The following table covers 14 crystals that contain lead. It shows their calculated density and volume per atom, obtained with PET-OMAD-S in UPET 0.3.1. Unlike the other columns, the mean atomic mass was not computed. It is simply read off from the formula.

| crystal | structure | density (g/cm³) | mean atomic mass (u) | volume per atom (Å³) |
|---|---|---|---|---|
| Nb3Pb | Pm-3n | 10.8 | 121 | 18.72 |
| WPb3O6 | Fm-3m | 9.6 | 90 | 15.65 |
| PbO2 | rutile | 9.3 | 80 | 14.31 |
| PbF2 | Pnma | 8.6 | 82 | 15.76 |
| ZrSnPb2O6 | Imm2 | 8.5 | 72 | 14.11 |
| ZrNbPb2O6 | Fm-3m | 8.4 | 69 | 13.69 |
| SnPb5Se6 | C2/m | 8.0 | 136 | 28.09 |
| Pb4TeS3 | R-3m | 7.9 | 132 | 27.52 |
| LaPb3Te4 | Pm-3m | 7.8 | 159 | 33.75 |
| CdPbH4 | P4/mmm | 7.4 | 54 | 12.11 |
| ZrTiSnPbO6 | Imm2 | 7.0 | 56 | 13.31 |
| SrPbSe2 | P4/mmm | 6.5 | 113 | 29.14 |
| SiSn2Pb | Pmm2 | 6.1 | 118 | 32.12 |
| Cd3PbS4 | R3m | 5.2 | 84 | 26.85 |

Compare the columns for volume per atom and mean atomic mass. Where the volume per atom is larger, the mean atomic mass is mostly higher too. SrPbSe2 and Nb3Pb go against this tendency. SrPbSe2 has the larger volume per atom of the two (29.14 Å³ and 18.72 Å³), but its mean atomic mass of 113 u is lower than that of Nb3Pb, which is 121 u. Averaged over the 5 crystals that contain oxygen, the volume per atom is 14.21 Å³. Averaged over all other crystals, it is 24.90 Å³.